# A table of density and lattice parameter c for crystals of space group Cmmm that contain oxygen

For 14 crystals of space group Cmmm that contain oxygen, the density and lattice parameter c were calculated with PET-OMat-S+D3(BJ) in UPET, and the results are collected below. The mean atomic mass listed here follows from the formula and is not an outcome of the calculations.

```
crystal     mean atomic mass (u)  density (g/cm³)  c (Å)
TiSiO4                      23.3            4.212  2.799
Mg3ZnO4                     25.3            4.422  2.998
ZrSiO4                      30.6            4.894  2.974
TiGeO4                      30.7            5.066  2.910
SiGeO4                      27.5            5.232  2.789
K3TaNb2O9                   41.9            5.336  4.023
NbGaO4                      37.8            5.589  3.045
ZrSnO4                      45.7            5.970  3.232
Ba3ZrTi2O9                  49.5            6.070  4.096
GeSnO4                      42.6            6.434  3.074
La2LuAl3O9                  45.2            7.167  3.738
HfSiO4                      45.1            7.345  2.960
Ta2O5                       63.1            7.489  3.879
LiTa2AgO6                   57.3            8.003  3.959
```

Crystals with a higher mean atomic mass tend to have a larger lattice parameter c as well. Not every pair fits, however. Compared with K3TaNb2O9, ZrSnO4 has the higher mean atomic mass, 45.7 u against 41.9 u, and still its lattice parameter c of 3.232 Å is smaller than the 4.023 Å of K3TaNb2O9. Among the crystals, 3 contain tantalum. Their lattice parameter c averages 3.954 Å, while that of the others averages 3.147 Å. The comparison of K3TaNb2O9 with GeSnO4 shows that a similar mean atomic mass (41.9 u and 42.6 u) does not imply a similar lattice parameter c (4.023 Å and 3.074 Å). The series TiSiO4 2.799 Å, ZrSiO4 2.974 Å, HfSiO4 2.960 Å changes only one element, each time for the next one down the group, but the lattice parameter c goes up at some steps and down at others.